**Computed basal-plane product of resistivity and mean free path, elastic constant C13 and elastic constant C33 for crystals of space group P4/mmm**

For 11 crystals of space group P4/mmm, the table gives the basal-plane product of resistivity and mean free path, elastic constant C13 and elastic constant C33 obtained from PBEsol calculations in VASP 6.6.1.

| crystal | basal-plane product of resistivity and mean free path (×10⁻¹⁶ Ω m²) | C13 (GPa) | C33 (GPa) |
|---|---|---|---|
| Nb2CuRu | 7.98 | 189 | 243.20 |
| NiRuGe2 | 10.01 | 157 | 263.37 |
| Ta3In | 14.76 | 127 | 215.72 |
| VWSi4 | 15.73 | 97 | 492.87 |
| WMo3 | 6.59 | 185 | 515.45 |
| W3Mo | 7.71 | 204 | 536.02 |
| InAg2Au | 8.75 | 98 | 135.45 |
| TiIr2W | 6.95 | 215 | 457.63 |
| TaCo2Rh | 9.84 | 200 | 409.82 |
| Ti3Al2W | 14.93 | 103 | 184.68 |
| CoRu2W | 6.87 | 266 | 470.46 |

- Taken over the whole table, a smaller basal-plane product of resistivity and mean free path is mostly found together with a higher elastic constant C13.
- Compare W3Mo and WMo3. Although the elastic constant C13 of W3Mo is higher (204 GPa against 185 GPa), its basal-plane product of resistivity and mean free path (7.71 ×10⁻¹⁶ Ω m²) is larger than the 6.59 ×10⁻¹⁶ Ω m² of WMo3.
- A further case runs counter to this pattern. Of the two, NiRuGe2 has the higher elastic constant C13 (157 GPa, against 98 GPa for InAg2Au), and still its basal-plane product of resistivity and mean free path is larger, with 10.01 ×10⁻¹⁶ Ω m² compared with 8.75 ×10⁻¹⁶ Ω m².
- VWSi4 and InAg2Au have nearly the same elastic constant C13 (97 GPa and 98 GPa) but clearly different basal-plane products of resistivity and mean free path: 15.73 ×10⁻¹⁶ Ω m² and 8.75 ×10⁻¹⁶ Ω m².
- Of all entries, VWSi4 shows the largest basal-plane product of resistivity and mean free path and WMo3 the smallest, with 15.73 ×10⁻¹⁶ Ω m² and 6.59 ×10⁻¹⁶ Ω m² respectively.